Calculations with SIESTA at the PW91 level furnish the minimum direct gap, effective electron mass and effective hole mass of the 8 crystals that contain phosphorus collected in the following table. The calculations start from structures that had been relaxed with PBEsol. The mean atomic mass requires no calculation, being determined by the composition.

```json
[
  {"crystal": "Ga5SbAs2P2", "structure": "I-4m2", "minimum direct gap (eV)": 0.6, "electron mass (mₑ)": 0.05, "hole mass (mₑ)": 0.114, "mean atomic mass (u)": 68},
  {"crystal": "AlGa4AsP4", "structure": "Imm2", "minimum direct gap (eV)": 1.5, "electron mass (mₑ)": 0.32, "hole mass (mₑ)": 0.220, "mean atomic mass (u)": 50},
  {"crystal": "B5SbAs2P2", "structure": "I-4m2", "minimum direct gap (eV)": 0.4, "electron mass (mₑ)": 0.35, "hole mass (mₑ)": 0.263, "mean atomic mass (u)": 39},
  {"crystal": "Al5GaP6", "structure": "P3m1", "minimum direct gap (eV)": 2.0, "electron mass (mₑ)": 0.36, "hole mass (mₑ)": 0.404, "mean atomic mass (u)": 33},
  {"crystal": "AlGa2AsP2", "structure": "P3m1", "minimum direct gap (eV)": 1.5, "electron mass (mₑ)": 0.38, "hole mass (mₑ)": 0.193, "mean atomic mass (u)": 51},
  {"crystal": "AlB2PN2", "structure": "P3m1", "minimum direct gap (eV)": 1.4, "electron mass (mₑ)": 0.53, "hole mass (mₑ)": 0.382, "mean atomic mass (u)": 18},
  {"crystal": "AlB2PN2", "structure": "Cm", "minimum direct gap (eV)": 1.6, "electron mass (mₑ)": 0.71, "hole mass (mₑ)": 0.506, "mean atomic mass (u)": 18},
  {"crystal": "K4BiPCl12", "structure": "R-3m", "minimum direct gap (eV)": 1.1, "electron mass (mₑ)": 1.34, "hole mass (mₑ)": 2.025, "mean atomic mass (u)": 46}
]
```

- The effective electron mass and the effective hole mass broadly rise together: where the one is larger, the other is usually larger as well.
- Compare AlGa2AsP2 with B5SbAs2P2: the effective electron mass is larger for AlGa2AsP2 (0.38 mₑ, against 0.35 mₑ), whereas the effective hole mass is smaller (0.193 mₑ, against 0.263 mₑ).
- Averaged over the 4 crystals that contain arsenic, the effective electron mass is 0.28 mₑ, compared with 0.73 mₑ for the others.